Films with (111) faces: work function and density of states near the Fermi level from calculations

For 9 films with (111) faces we calculated the work function and density of states near the Fermi level with PBE in VASP 6.6.1, and the table collects the results.

```
crystal	crystal structure	film	work function (eV)	DOS within 0.2 eV of the Fermi level (states/eV per atom)
Ag(111)	fcc	19.2 Å	4.374	0.283
Be2B(111)	antifluorite	10.6 Å	4.529	0.321
Lu2Ga3Tl3(111)	–	10 Å, Tl at the surface	3.958	0.465
Ga2Fe3Pt3(111)	–	8 Å, Pt at the surface	4.828	0.704
NbIr3(111)	–	9 Å, Ir at the surface	5.200	0.825
GaFe3(111)	–	8 Å, Fe at the surface	4.767	0.917
Fe(111)	bcc	12.2 Å	3.898	1.093
Mo(111)	bcc	5.4 Å	3.980	1.284
PtIr(111)	–	9 Å, Ir at the surface	5.662	1.971
```

Sorting by density of states near the Fermi level tells you little about the work function. The two don't follow each other in any obvious way in this set.